## Calculated values: volume per atom and density of crystals of space group P3m1 that contain oxygen

The table below lists the volume per atom and density of 20 crystals of space group P3m1 that contain oxygen, calculated with PBEsol in Quantum ESPRESSO. Unlike the other columns, the mean atomic mass is derived from the formula rather than from the calculations.

```
crystal     volume per atom (Å³)  density (g/cm³)  mean atomic mass (u)
AlCuO2                    10.921            4.657                    31
Zn4CoO5                   11.457            5.804                    40
ZnCuO2                    11.482            5.818                    40
Mg3Zn5O8                  11.827            4.631                    33
GaCuO2                    11.851            5.789                    41
Zn3CdO4                   12.780            6.051                    47
ZnCdO2                    13.875            6.277                    52
ZnHgO2                    14.169            8.730                    74
ZnCoSO                    14.535            4.923                    43
La3ScO6                   14.766            6.271                    56
CaZnCdO3                  15.016            4.900                    44
Zn2CdHg3O6                15.021            8.668                    78
MgHg2O3                   15.271            8.581                    79
La3YO6                    15.334            6.515                    60
GaAgSO                    16.263            5.760                    56
GaCuSeO                   16.549            5.725                    57
CdHgO2                    16.856            8.497                    86
ZrHgCO                    16.994            7.813                    80
Tl2CO                     18.228            9.947                   109
YAuSO                     22.189            6.248                    83
```

A higher mean atomic mass tends to go with a higher density, although the relation is not strict. Compared with ZnCuO2, GaCuSeO has a higher mean atomic mass (57 u versus 40 u) but a lower density (5.725 g/cm³ versus 5.818 g/cm³), contrary to the general pattern. Mean atomic mass divided by volume per atom gives the density. When the mass is in u and the volume in Å³, a factor of 1.6605 converts this to g/cm³. The 5 crystals that contain mercury have a mean density of 8.458 g/cm³, compared with 5.954 g/cm³ for the rest.